I calculated the maximum atomic spin moment, distance to the site's neighbours and change in volume per atom of 6 point defects in crystals that contain aluminium with PBEsol, using GPAW, and the values are collected below.

\begin{tabular}{lrrrrr}
\hline
crystal & crystal structure & defect & max. spin moment of an atom (μB) & mean distance to neighbours (Å) & change in volume (\%) \\
\hline
CeAl2 & cubic Laves & 25\% Zr & 0.59 & 3.24 & -3.8 \\
Al4CoCu2Ir & P4mm & 25\% Ge & 0.00 & 2.67 & 2.9 \\
MnAl & P4/mmm & 25\% Ga & 2.25 & 2.63 & 0.2 \\
Al2GaInSe6 & P1 & 16.7\% Ti & 0.64 & 2.45 & 0.6 \\
AlF3 & Cmcm & Pb-doped, cell of 24 atoms & 0.32 & 2.22 & 5.8 \\
AlN & wurtzite & 12.5\% C & 0.19 & 1.95 & 2.2 \\
\hline
\end{tabular}

Broadly, the change in volume per atom falls as the maximum atomic spin moment rises across the table, though not in every case. One exception is MnAl with 25% Ga: its maximum atomic spin moment is larger than that of CeAl2 with 25% Zr (2.25 μB against 0.59 μB), yet its change in volume per atom is larger (0.2 % against -3.8 %). Of all entries, Pb-doped AlF3 shows the largest change in volume per atom, at 5.8 %, while the smallest change in volume per atom belongs to CeAl2 with 25% Zr, at -3.8 %.